For 10 crystals of space group P-4m2 we calculated the minimum direct gaps with WC in SIESTA, and the table collects the results. One thing to keep in mind is that the structures were relaxed with PBE before these calculations were done. We didn't compute the mean atomic mass. It is set by the formula of each crystal.

```
crystal   mean atomic mass (u)  minimum direct gap (eV)
TaAlO4                    45.3                      2.9
ScTaO4                    48.3                      2.8
YTaO4                     55.6                      2.7
LaTaO4                    64.0                      2.6
LuTaO4                    70.0                      2.6
ZrTiO4                    33.8                      2.4
Hf3TiO8                   59.3                      2.3
SiSnC2                    42.7                      2.0
ScZnAlC2                  32.3                      0.5
GaInAsP                   72.6                      0.2
```

If you look for a relation between the mean atomic mass and the minimum direct gap here, you won't find a clear one. In the series ScTaO4 2.8 eV, YTaO4 2.7 eV, LaTaO4 2.6 eV we swap one element for the next one down its group, and each swap lowers the minimum direct gap. The minimum direct gap spans from 0.2 eV for GaInAsP up to 2.9 eV for TaAlO4. The 7 crystals that contain oxygen have a mean minimum direct gap of 2.6 eV. For the rest, the mean is 0.9 eV.